Table of Fermi velocity and formation energy for crystals that contain titanium

This table contains 11 crystals that contain titanium with their Fermi velocity and formation energy, calculated with PBEsol in GPAW 26.7.0. The mean atomic mass is not a calculated result. It follows from the chemical formula.

```json
[
  {"crystal": "ZrTiC (R3m)", "mean Fermi velocity (×10⁵ m/s)": 3.30, "mean atomic mass (u)": 50, "formation energy (eV/atom)": -0.67},
  {"crystal": "LuTiN2 (P4/mmm)", "mean Fermi velocity (×10⁵ m/s)": 6.13, "mean atomic mass (u)": 63, "formation energy (eV/atom)": -1.76},
  {"crystal": "TiCuAgW (P4mm)", "mean Fermi velocity (×10⁵ m/s)": 2.65, "mean atomic mass (u)": 101, "formation energy (eV/atom)": 0.21},
  {"crystal": "TiCu2Pd (P4/mmm)", "mean Fermi velocity (×10⁵ m/s)": 1.84, "mean atomic mass (u)": 70, "formation energy (eV/atom)": -0.13},
  {"crystal": "TiMoC2 (R-3m)", "mean Fermi velocity (×10⁵ m/s)": 5.35, "mean atomic mass (u)": 42, "formation energy (eV/atom)": -0.52},
  {"crystal": "LiTiPt2 (Heusler)", "mean Fermi velocity (×10⁵ m/s)": 4.94, "mean atomic mass (u)": 111, "formation energy (eV/atom)": -0.77},
  {"crystal": "TiTa (WC type)", "mean Fermi velocity (×10⁵ m/s)": 3.29, "mean atomic mass (u)": 114, "formation energy (eV/atom)": 0.16},
  {"crystal": "Ti2CuRu (P4mm)", "mean Fermi velocity (×10⁵ m/s)": 2.74, "mean atomic mass (u)": 65, "formation energy (eV/atom)": -0.20},
  {"crystal": "LiTiPd2 (Heusler)", "mean Fermi velocity (×10⁵ m/s)": 3.77, "mean atomic mass (u)": 67, "formation energy (eV/atom)": -0.50},
  {"crystal": "TiFe2Sn (Heusler)", "mean Fermi velocity (×10⁵ m/s)": 1.55, "mean atomic mass (u)": 70, "formation energy (eV/atom)": -0.36},
  {"crystal": "TiZn (R-3m)", "mean Fermi velocity (×10⁵ m/s)": 3.65, "mean atomic mass (u)": 57, "formation energy (eV/atom)": -0.05}
]
```

Formation energy and Fermi velocity tend to move in opposite directions across the table. TiTa and TiFe2Sn do not follow this tendency. The formation energy of TiTa is higher (0.16 eV/atom vs. -0.36 eV/atom), yet its Fermi velocity is higher than that of TiFe2Sn (3.29 ×10⁵ m/s vs. 1.55 ×10⁵ m/s). Another case: LiTiPd2 has a higher formation energy than ZrTiC (-0.50 eV/atom vs. -0.67 eV/atom), while the Fermi velocity of LiTiPd2 (3.77 ×10⁵ m/s) is higher than that of ZrTiC (3.30 ×10⁵ m/s). Fermi velocity ranges from 1.55 ×10⁵ m/s for TiFe2Sn to 6.13 ×10⁵ m/s for LuTiN2.